Listed here are 9 crystals of space group Pmm2 that contain sulfur and their longitudinal speed of sound and lattice parameter c, each value calculated by UPET with PET-MAD-S 1.6.

```
crystal,longitudinal speed of sound (km/s),c (Å)
MgGeCS,6.6,5.4716
AlCuSeS,5.3,5.5222
GaCuSeS,4.8,5.5442
InCuSeS,4.2,5.6266
TlCuSeS,3.7,5.7215
Mg3CdSeS3,5.1,5.7574
Zn3CdTeSe2S,4.1,5.8446
Cd2Hg2SeS3,3.4,5.9439
Mg3CdTe2SeS,4.1,6.1610
```

Longitudinal speed of sound spans from 3.4 km/s for Cd2Hg2SeS3 to 6.6 km/s for MgGeCS. Crystals with a higher longitudinal speed of sound mostly have a smaller lattice parameter c, with some exceptions. Mg3CdSeS3 and InCuSeS go against this: Mg3CdSeS3 has the higher longitudinal speed of sound (5.1 km/s against 4.2 km/s) but the larger lattice parameter c (5.7574 Å against 5.6266 Å).